### Computed lattice parameter a and elastic constant C33 for crystals of space group P-3m1 that contain tellurium

The table lists lattice parameter a and elastic constant C33 for 11 crystals of space group P-3m1 that contain tellurium. We compute all values with SevenNet-l3i5 in SevenNet.

| crystal | a (Å) | C33 (GPa) |
|---|---|---|
| CdPb2Te3 | 4.547 | 58.6 |
| Sn3Te2S | 4.373 | 60.8 |
| Ag3Bi2SbTe6 | 4.413 | 61.6 |
| Al3Te2S | 3.984 | 83.0 |
| Pb3Te2S | 4.503 | 59.3 |
| Nb4BPTe2 | 3.626 | 245.3 |
| Zn2SnTeSe2 | 4.008 | 81.2 |
| ZnCoTe2 | 4.139 | 80.1 |
| MgMn2Te3 | 4.251 | 44.3 |
| SnPb2TeSe2 | 4.432 | 59.9 |
| CrCoTe2 | 4.012 | 137.0 |

For the lattice parameter a, CdPb2Te3 leads the table with 4.547 Å, and Nb4BPTe2 comes last with 3.626 Å. The table shows the elastic constant C33 mostly running against the lattice parameter a: larger lattice parameter a, lower elastic constant C33. SnPb2TeSe2 and MgMn2Te3 do not fit the tendency. With the larger lattice parameter a (4.432 Å against 4.251 Å), SnPb2TeSe2 still has the higher elastic constant C33 (59.9 GPa against 44.3 GPa). For the 3 entries that contain lead, the mean lattice parameter a comes to 4.494 Å. The other entries give 4.101 Å.